**Values of band gap and lattice parameter c in crystals of space group P2_1/m that contain germanium**

All values in the table were calculated with LDA using CP2K. They cover the band gap and lattice parameter c of 8 crystals of space group P2_1/m that contain germanium.

| crystal | band gap (eV) | c (Å) |
|---|---|---|
| Ge2SiN4 | 3.467 | 7.8285 |
| SiGeSn2 | 0.166 | 7.3016 |
| GeSnO4 | 1.520 | 9.6744 |
| SiGe | 0.449 | 7.7627 |
| Ge2SnN4 | 1.732 | 8.2388 |
| Ge3P2N2 | 0.339 | 8.8667 |
| Ge3Sn | 0.000 | 7.1253 |
| Ti2Ni2SiGe | 0.000 | 6.9370 |

- Crystals that contain nitrogen, 3 in total, average 1.846 eV in band gap. The remaining crystals average 0.427 eV.
- A larger band gap mostly goes with a larger lattice parameter c.
- The trend does not hold for Ge2SiN4 compared with GeSnO4. With a band gap of 3.467 eV against 1.520 eV, Ge2SiN4 still has the smaller lattice parameter c, 7.8285 Å against 9.6744 Å.